## Calculated Fermi velocity, density and volume per atom of crystals that contain tungsten

We calculate the Fermi velocity, density and volume per atom of 15 crystals that contain tungsten with revPBE, using GPAW, and collect the values in the table below.

```
crystal  structure  mean Fermi velocity (×10⁵ m/s)  density (g/cm³)  volume per atom (Å³)
ZrWC2        P-6m2                             3.0             10.4                11.916
VWC2          Pmm2                             2.8             10.7                10.087
WSiGe         I4mm                             4.7             10.7                14.706
W2SiGe       P-6m2                             4.5             12.3                15.755
HfWSi         I4mm                             4.1             12.6                17.149
W2SiB        P-6m2                             3.6             12.7                13.311
VW            Cmmm                             4.6             13.0                15.034
HfWC          P3m1                             2.2             14.4                14.340
NbW2        I4/mmm                             7.8             15.2                16.826
NbW2         P-3m1                             7.7             15.2                16.777
WC       NiAs type                             4.0             15.2                10.672
W2Ge        I4/mmm                             4.0             15.5                15.756
W2Mo        I4/mmm                             7.1             15.9                16.133
TaW2        I4/mmm                             7.3             18.0                16.883
TaW3         Fm-3m                             7.5             18.2                16.695
```

The highest Fermi velocity belongs to NbW2 (I4/mmm) (7.8 ×10⁵ m/s), the lowest to HfWC (2.2 ×10⁵ m/s). Crystals with a larger volume per atom mostly have a higher Fermi velocity as well. The tendency does not hold between HfWSi and W2Mo: the volume per atom is 17.149 Å³ for HfWSi and 16.133 Å³ for W2Mo, but the Fermi velocity is 4.1 ×10⁵ m/s for HfWSi and 7.1 ×10⁵ m/s for W2Mo, so HfWSi has the lower Fermi velocity. For HfWSi and TaW2, the Fermi velocity differs clearly (4.1 ×10⁵ m/s and 7.3 ×10⁵ m/s), although the volume per atom is nearly the same (17.149 Å³ and 16.883 Å³). Among the 4 crystals that contain carbon, the mean Fermi velocity is 3.0 ×10⁵ m/s, against 5.7 ×10⁵ m/s for all other entries.